**Computed mean nearest-neighbour distance, surface energy, band gap and work function for a set of films that contain selenium**

The following table reports calculated mean nearest-neighbour distance, surface energy, band gap and work function for 11 films that contain selenium, obtained with r2SCAN in the unnamed code.

| crystal | crystal structure | film | mean nearest-neighbour distance (Å) | surface energy (J/m²) | band gap (eV) | work function (eV) |
|---|---|---|---|---|---|---|
| Ti2SeS(11-20) | P-6m2 | 6.6 Å | 2.39 | 1.012 | 0.00 | 4.0 |
| TiSe(001) | Pnma | 15.7 Å | 2.54 | 1.130 | 0.00 | 3.9 |
| FeAsSe(010) | P2_1/c | 8.7 Å | 2.29 | 1.126 | 0.00 | 4.7 |
| CsSeO4(001) | I4_1/amd | 10.9 Å | 1.89 | 0.130 | 0.00 | 7.7 |
| Ga2AgAsSe2(100) | I-4m2 | 10.0 Å | 2.45 | 0.504 | 0.00 | 4.5 |
| AgSbSe(010) | Pnma | 8.6 Å | 2.58 | 0.353 | 0.00 | 5.0 |
| PdAsSe(110) | P2_13 | 8.6 Å | 2.41 | 0.766 | 0.00 | 5.2 |
| FeSe2(100) | Pnnm | 16.5 Å | 2.33 | 1.728 | 0.00 | 4.7 |
| HfGeSe(100) | P4/nmm | 14.7 Å | 2.69 | 1.285 | 0.00 | 4.4 |
| PdSe2(100) | Pa-3 | 9.5 Å | 2.45 | 0.261 | 0.00 | 5.0 |
| Cu2GeSe3(010) | Cc | 6.0 Å | 2.37 | 0.369 | 0.00 | 5.3 |

In general, the surface energy decreases as the work function increases, so that a larger work function mostly goes with a lower surface energy. For FeSe2(100) and Ti2SeS(11-20) the trend is reversed: FeSe2(100) has the larger work function of the two (4.7 eV against 4.0 eV), while its surface energy is higher (1.728 J/m² against 1.012 J/m²). Cu2GeSe3(010) and PdSe2(100) provide another counterexample, since Cu2GeSe3(010) combines the larger work function of the two (5.3 eV vs. 5.0 eV) with a surface energy that is higher than that of PdSe2(100) (0.369 J/m² vs. 0.261 J/m²). The highest surface energy in the table belongs to FeSe2(100) (1.728 J/m²) and the lowest surface energy to CsSeO4(001) (0.130 J/m²).